## Density, lattice parameter c and volume per atom in crystals of space group Pm that contain chlorine

Calculations with PBE+D3(BJ) in the unnamed code give the density, lattice parameter c and volume per atom of the 8 crystals of space group Pm that contain chlorine shown in the table.

```
crystal        density (g/cm³)    c (Å)  volume per atom (Å³)
Ti2Br3Cl3                 3.53  11.1123                 25.96
Sb2Br3Cl3                 3.69  11.3809                 33.12
As4Se2S2BrCl3             4.21   9.6413                 23.26
As2SeSBrCl                4.40   9.5945                 23.68
As4Se2S2Br3Cl             4.58   9.6723                 24.06
Ru2Br3Cl3                 4.65  10.8589                 24.48
Ir2Br3Cl3                 5.75  10.7236                 26.35
Cd2Bi2BrClO4              6.93   7.6175                 19.70
```

Cd2Bi2BrClO4 has the smallest lattice parameter c (7.6175 Å), and Sb2Br3Cl3 the largest (11.3809 Å). Crystals with a larger volume per atom generally have a larger lattice parameter c. Although the volume per atom of As2SeSBrCl is larger than that of As4Se2S2BrCl3 (23.68 Å³ against 23.26 Å³), its lattice parameter c is smaller (9.5945 Å against 9.6413 Å).